**A table of band gap and in-plane Young's modulus for single layers that contain sulfur**

Calculated band gap and in-plane Young's modulus are given for 7 single layers that contain sulfur, using r2SCAN as implemented in GPAW.

```
crystal     band gap (eV)  in-plane Young's modulus (N/m)
TaSeS                 0.0                           104.5
Ge2Bi2S5              0.9                           140.0
Al2TeS                1.5                            72.7
Ga6TeSe3S2            2.6                            77.9
NbS2                  0.0                            91.9
Al6Te3Se2S            1.9                            69.4
SnTeS                 0.0                            34.1
```

In this set, band gap and in-plane Young's modulus appear unrelated. On average, band gap is 1.5 eV for the 4 crystals that contain tellurium and 0.3 eV for the rest.